For 8 crystals that contain sulfur the table gives band gaps. The numbers were calculated with PBEsol, run in CP2K. The crystal structures were relaxed beforehand with HSE06, a different method from the one used here. No calculation is needed for the mean atomic mass, since the formula fixes it. Keep in mind that PBEsol usually gives band gaps below the measured ones.

| crystal | structure | mean atomic mass (u) | band gap (eV) |
|---|---|---|---|
| CdHg2Se2S | Cmc2_1 | 117.27 | 0.00 |
| AlGaCd2As2S2 | Pm | 66.94 | 0.74 |
| La2NiS4 | I4/mmm | 66.39 | 0.00 |
| GaCdCuS3 | Cm | 56.98 | 0.17 |
| ZnGa2CdCu2S6 | P1 | 53.06 | 0.27 |
| SrMnSO6 | P312 | 30.07 | 1.04 |
| Li2SeC2SN2 | Pm | 22.12 | 4.18 |
| Li2SeC2SN2 | P1 | 22.12 | 4.24 |

- A larger band gap usually comes with a lower mean atomic mass here, with some exceptions.
- The trend fails for AlGaCd2As2S2 and GaCdCuS3. AlGaCd2As2S2 leads in band gap, 0.74 eV to 0.17 eV, and yet its mean atomic mass of 66.94 u is higher than the 56.98 u of GaCdCuS3.
- For the 3 crystals that contain selenium, the mean band gap comes to 2.81 eV. The others average 0.44 eV.